Calculated values of formation energy, mean nearest-neighbour distance and density of states near the Fermi level follow for 12 crystals that contain niobium. Method: r2SCAN. Program: VASP 6.6.1.

| crystal | structure | formation energy (eV/atom) | mean nearest-neighbour distance (Å) | DOS within 0.2 eV of the Fermi level (states/eV per atom) |
|---|---|---|---|---|
| TaNbN | P31m | −1.065 | 2.152 | 0.34 |
| TaNbCN | R3m | −0.969 | 2.189 | 0.27 |
| TaNbIr6 | P-6m2 | −0.711 | 2.738 | 0.35 |
| NbWMoSi6 | Imm2 | −0.396 | 2.612 | 0.24 |
| NbGaCS | R3m | −0.343 | 2.242 | 0.19 |
| Nb3Ru4Mo | Pmmm | −0.115 | 2.702 | 1.04 |
| TaNb6 | I4/mmm | −0.002 | 2.856 | 1.47 |
| TiNb2NiCu6 | P4mm | 0.014 | 2.508 | 0.76 |
| NbCo6W | P4/mmm | 0.059 | 2.510 | 0.87 |
| ZrHf2Nb | Pmm2 | 0.109 | 2.984 | 1.06 |
| NbCd | Pmma | 0.196 | 2.814 | 0.72 |
| HfNb3 | P-6m2 | 0.300 | 2.944 | 1.29 |

The density of states near the Fermi level ranges from 0.19 states/eV per atom for NbGaCS to 1.47 states/eV per atom for TaNb6. A larger mean nearest-neighbour distance tends to go with a higher density of states near the Fermi level, though not in every case. TaNbIr6 and NbCo6W are an exception. The mean nearest-neighbour distance of TaNbIr6, 2.738 Å, exceeds that of NbCo6W, 2.510 Å, yet the density of states near the Fermi level of TaNbIr6 is lower: 0.35 states/eV per atom against 0.87 states/eV per atom.